### Crystals that contain bismuth: volume per atom, density and formation energy

For 10 crystals that contain bismuth, I calculated the volume per atom, density and formation energy with PBE+D3(BJ) in CP2K. The results are in the table below. The mean atomic mass in the table is not a result of the calculations. It follows directly from the formula.

```
crystal,volume per atom (Å³),density (g/cm³),formation energy (eV/atom),mean atomic mass (u)
Bi3Sb5 (Cm),32.3,7.931,0.002,154
BiSb3Te6 (R-3m),32.4,6.866,-0.165,134
BiSbTe2Se (R3m),30.9,7.154,-0.251,133
BiSbTe2Se (C2/m),31.3,7.047,-0.280,133
BiSbTe2Se (P2/m),31.2,7.087,-0.240,133
Bi4Te3O3 (C2),25.7,8.171,-0.501,127
Sr4BiSb (Cmcm),37.5,5.028,-0.831,114
Sr4Sn2BiSbP4 (I4mm),28.7,5.018,-0.748,87
BiSbS3 (C2/m),24.0,5.908,-0.384,85
RbBiO2 (R-3m),19.0,7.144,-1.320,82
```

Of the crystals in the table, Sr4BiSb has the largest volume per atom, at 37.5 Å³, and RbBiO2 has the smallest volume per atom, at 19.0 Å³. The volume per atom and the mean atomic mass tend to rise together: crystals with a larger volume per atom mostly show a higher mean atomic mass. For Sr4BiSb and BiSbTe2Se (R3m) the tendency is reversed. The volume per atom is 37.5 Å³ for Sr4BiSb and 30.9 Å³ for BiSbTe2Se (R3m), while the mean atomic mass is 114 u and 133 u, so that the mean atomic mass of Sr4BiSb is lower despite its larger volume per atom.

The calculations do not establish that all of these crystals can be made. Some of them have so far been described only on paper.